The maximum zone-centre phonon frequency without LO shift and minimum optical phonon frequency of 9 crystals of space group Pnma were calculated with PET-OMat-S in UPET 0.3.1 and are listed below. The mean atomic mass is not a calculated result. It follows from the formula.

| crystal | max. phonon at Γ, no LO shift (cm⁻¹) | mean atomic mass (u) | min. optical phonon at Γ (cm⁻¹) |
|---|---|---|---|
| TiO2 | 979 | 27 | 23.5 |
| NaCaAsO4 | 840 | 29 | 78.4 |
| SrMgO2 | 547 | 36 | 80.0 |
| NiSi | 410 | 43 | 156.5 |
| Rh2P | 408 | 79 | 35.1 |
| ZnSbS | 290 | 73 | -45.6 |
| CsGeBr3 | 191 | 89 | -66.7 |
| CsSnBr3 | 163 | 98 | -25.3 |
| CsPbBr3 | 139 | 116 | 16.3 |

The maximum zone-centre phonon frequency without LO shift tends to be lower where the mean atomic mass is higher. Counterexample: Rh2P and ZnSbS. Mean atomic mass: 79 u and 73 u. Maximum zone-centre phonon frequency without LO shift: 408 cm⁻¹ and 290 cm⁻¹. So Rh2P has the higher mean atomic mass and yet the higher maximum zone-centre phonon frequency without LO shift. Range of the maximum zone-centre phonon frequency without LO shift: from 139 cm⁻¹ for CsPbBr3 to 979 cm⁻¹ for TiO2. In the table of phonon frequencies, a negative value stands for an imaginary frequency. Such a mode indicates that the structure, as given, is not stable.